The formation energy and mean nearest-neighbour distance shown here for 14 crystals of two elements were not measured but calculated, with LDA as implemented in SIESTA. Unlike the other columns, the mean atomic mass was derived from the formula of each crystal rather than calculated.

| crystal | structure | mean atomic mass (u) | formation energy (eV/atom) | mean nearest-neighbour distance (Å) |
|---|---|---|---|---|
| Ge3C | P-4m2 | 57.48 | 0.564 | 2.1580 |
| Ge7C | Amm2 | 65.05 | 0.417 | 2.2404 |
| TlH3 | ReO3 type | 51.85 | 0.349 | 1.9371 |
| HfTa | R-3m | 179.72 | 0.226 | 2.9939 |
| Ge3Pb | P-4m2 | 106.27 | 0.191 | 2.5505 |
| BeAu | R-3m | 102.99 | 0.088 | 2.4732 |
| V13Cu3 | P4/mmm | 53.31 | 0.079 | 2.5146 |
| AuSn | NiAs type | 157.84 | -0.124 | 2.8047 |
| HfZn3 | Cu3Au type | 93.66 | -0.207 | 2.7561 |
| LiIn | Fd-3m | 60.88 | -0.350 | 2.8999 |
| ZrZn2 | cubic Laves | 73.99 | -0.364 | 2.6774 |
| TiIr7 | Fm-3m | 174.18 | -0.391 | 2.6949 |
| Ru3O8 | Cmmm | 39.20 | -1.209 | 1.8724 |
| ZrS2 | I4_1/amd | 51.78 | -1.745 | 2.5082 |

On the whole, the mean nearest-neighbour distance increased with the mean atomic mass, so that crystals with a higher mean atomic mass mostly had a larger mean nearest-neighbour distance. An exception to this tendency was Ge3Pb: its mean atomic mass was higher than that of LiIn (106.27 u against 60.88 u), yet its mean nearest-neighbour distance was smaller (2.5505 Å against 2.8999 Å). Ge3C and ZrS2 also departed from the tendency: the mean atomic mass of Ge3C was higher (57.48 u compared with 51.78 u), but its mean nearest-neighbour distance (2.1580 Å) was smaller than the mean nearest-neighbour distance of ZrS2 (2.5082 Å).